Calculated Fermi velocity, lattice parameter c and density of crystals of space group R-3m that contain magnesium

Using SIESTA 5.4.2, we computed the Fermi velocity, lattice parameter c and density of 6 crystals of space group R-3m that contain magnesium at the PBEsol level. The results are listed in the table.

```
crystal,mean Fermi velocity (×10⁵ m/s),c (Å),density (g/cm³)
Mg,10.4,23.337,1.8
MgTi,2.7,15.468,3.2
MgPdO2,1.6,15.185,6.5
MgFeO2,2.1,14.988,4.9
Mg2InN,5.7,22.557,4.3
MgSiP2,5.8,18.823,2.9
```

For the majority of entries, a crystal whose Fermi velocity is higher than that of another has a lower density. Comparing Mg2InN and MgTi shows a deviation from this behaviour, since Mg2InN combines a higher Fermi velocity (5.7 ×10⁵ m/s against 2.7 ×10⁵ m/s) with a density that is higher (4.3 g/cm³ against 3.2 g/cm³). Values of the Fermi velocity span the interval between 1.6 ×10⁵ m/s, found for MgPdO2, and 10.4 ×10⁵ m/s, found for Mg.